### Crystals that contain phosphorus: maximum atomic spin moment and volume per atom

To get a feel for how such data can be read, we start from a table of 7 crystals that contain phosphorus. Their maximum atomic spin moment and volume per atom were calculated with PBE in Quantum ESPRESSO.

```
crystal    structure  max. spin moment of an atom (μB)  volume per atom (Å³)
Li2VCoP2       P-4m2                             0.703                 14.09
CrFePt2P2      P-62m                             2.386                 14.03
LiMnPO4          I-4                             4.017                 12.92
V2CdP4O14        P-1                             1.514                 12.42
MnP             Pnma                             1.432                 11.97
LiCoPO4         Pnma                             2.486                 10.18
FeNi2PO6          R3                             1.439                  9.15
```

Of all the crystals listed, Li2VCoP2 has the largest volume per atom (14.09 Å³) and FeNi2PO6 the smallest (9.15 Å³). If we compare the volume per atom with the maximum atomic spin moment, no clear pattern appears in these data.

Averaged over the 4 crystals that contain oxygen, the volume per atom is 11.17 Å³. For all the other crystals, the average is 13.36 Å³. Two crystals can be alike in one property and quite different in another. Li2VCoP2 and CrFePt2P2 have nearly the same volume per atom, 14.09 Å³ and 14.03 Å³, but their maximum atomic spin moment differs clearly, at 0.703 μB and 2.386 μB.